Table of shear modulus, longitudinal speed of sound and maximum zone-centre phonon frequency without LO shift for crystals of space group Immm that contain palladium

The table below lists 6 crystals of space group Immm that contain palladium. For each crystal it gives the shear modulus, longitudinal speed of sound and maximum zone-centre phonon frequency without LO shift. All values were calculated with MACE-MPA-0 in MACE 0.3.16.

| crystal | shear modulus (GPa) | longitudinal speed of sound (km/s) | max. phonon at Γ, no LO shift (cm⁻¹) |
|---|---|---|---|
| Ni5Pd2 | 77.7 | 5.480 | 235.1 |
| PdRh2 | 97.8 | 5.397 | 184.3 |
| CoPd2Si6 | 19.1 | 5.602 | 331.2 |
| MnFeNi5Pd | 93.4 | 5.990 | 292.7 |
| Fe3Pd | 63.0 | 5.341 | 242.8 |
| Ni2Pd | 73.0 | 5.314 | 214.6 |

Let us start with the maximum zone-centre phonon frequency without LO shift. CoPd2Si6 has the highest maximum zone-centre phonon frequency without LO shift in the table, at 331.2 cm⁻¹. PdRh2 has the lowest, at 184.3 cm⁻¹. The longitudinal speed of sound and the maximum zone-centre phonon frequency without LO shift tend to move together. Where the longitudinal speed of sound is higher, the maximum zone-centre phonon frequency without LO shift is usually higher too. A few crystals may not follow this. Not every crystal follows this trend. Compare Ni5Pd2 with Fe3Pd. Ni5Pd2 has the higher longitudinal speed of sound of the two, 5.480 km/s against 5.341 km/s. Yet its maximum zone-centre phonon frequency without LO shift is lower, 235.1 cm⁻¹ against 242.8 cm⁻¹.